## Overview of the calculated defect formation energy and density of states near the Fermi level of point defects in crystals that contain molybdenum

For 7 point defects in crystals that contain molybdenum, the defect formation energy and density of states near the Fermi level were calculated with PBE+D3(BJ) using VASP, and the results are given in the table.

| crystal | crystal structure | defect | defect formation energy (eV) | DOS within 0.4 eV of the Fermi level (states/eV per atom) |
|---|---|---|---|---|
| NbMoS4 | P-6m2 | Nb vacancy, −1.2% biaxial strain in the (0001) plane, cell of 23 atoms | 5.6 | 0.3 |
| Mo4Te3SeS4 | P3m1 | Te vacancy (site 1 of 3), cell of 35 atoms | 2.1 | 0.1 |
| NbMo3Se3S5 | P3m1 | Se-on-S antisite (site 3 of 5), cell of 36 atoms | 0.6 | 0.2 |
| NbMoSe3S | P3m1 | Se vacancy (site 1 of 3), cell of 23 atoms | 2.5 | 0.3 |
| TaNbMo2S8 | P-6m2 | S-on-Mo antisite, cell of 36 atoms | 5.4 | 0.4 |
| NbW2MoS8 | P-6m2 | W vacancy, cell of 35 atoms | 6.0 | 0.2 |
| TaW2MoSe8 | Pmm2 | Ta-on-W antisite (site 1 of 2), cell of 24 atoms | -0.7 | 0.3 |

The highest defect formation energy in the table is found for the W vacancy in NbW2MoS8 (6.0 eV), and the lowest defect formation energy for the Ta-on-W antisite in TaW2MoSe8 (-0.7 eV). A clear correlation between density of states near the Fermi level and defect formation energy is not found in the present data. For the remaining crystals the mean defect formation energy is 5.7 eV, whereas for the 4 crystals that contain selenium it is 1.1 eV. The defects are treated as neutral, and their energies refer to atoms exchanged with the pure elements.